The data cover 7 crystals that contain nitrogen. For each one the table gives the minimum direct gap and effective electron mass. We calculated them with MS1, using VASP 6.6.1.

| crystal | structure | minimum direct gap (eV) | electron mass (mₑ) |
|---|---|---|---|
| TiZnN2 | I-42d | 2.826 | 0.7 |
| BeGeN2 | I-42d | 3.812 | 0.4 |
| KN3 | R-3m | 4.832 | 1.0 |
| MgTiN2 | I-42d | 3.080 | 0.8 |
| MgGeN2 | I-42d | 3.071 | 0.2 |
| Mg3BN3 | P4/mmm | 0.838 | 0.3 |
| LiN3 | R-3m | 4.598 | 1.8 |

In most cases, the minimum direct gap is larger where the effective electron mass is larger. This is a tendency, not a rule. Compare TiZnN2 and BeGeN2. TiZnN2 has the larger effective electron mass, 0.7 mₑ against 0.4 mₑ. But its minimum direct gap is smaller, 2.826 eV against 3.812 eV. 3 crystals in the table contain magnesium. Their mean effective electron mass is 0.4 mₑ, against 1.0 mₑ for the rest. The largest effective electron mass belongs to LiN3 (1.8 mₑ). The smallest effective electron mass belongs to MgGeN2 (0.2 mₑ).